Density and Young's modulus of crystals that contain zirconium

The following table collects calculated values of the density and Young's modulus for 11 crystals that contain zirconium. Each value was obtained with PBEsol, as implemented in VASP.

| crystal | density (g/cm³) | Young's modulus (GPa) |
|---|---|---|
| Zr2Si3GeN8 (R3m) | 5.2 | 240.03 |
| ZrNbSi2 (R-3m) | 5.6 | 151.59 |
| ZrHf2Si4SnO16 (P-4m2) | 6.0 | 267.02 |
| Zr4CN3 (C2/m) | 7.2 | 418.31 |
| ZrTiCo2As2 (P-4m2) | 7.4 | 236.07 |
| ZrNb2MoN4 (P-3m1) | 8.3 | 481.76 |
| ZrPdSn (half-Heusler) | 8.4 | 160.30 |
| ZrTaV4 (F-43m) | 8.6 | 49.39 |
| ZrZnAg2 (Heusler) | 9.0 | 74.21 |
| ZrTaCN (P4/mmm) | 10.8 | 475.73 |
| ZrHf3N4 (Cmmm) | 12.4 | 410.64 |

The density ranges from 5.2 g/cm³ for Zr2Si3GeN8 to 12.4 g/cm³ for ZrHf3N4. Knowing the density of a crystal in this table says little about its Young's modulus. The density hardly separates ZrNb2MoN4 (8.3 g/cm³) from ZrPdSn (8.4 g/cm³). The Young's modulus does, with 481.76 GPa against 160.30 GPa.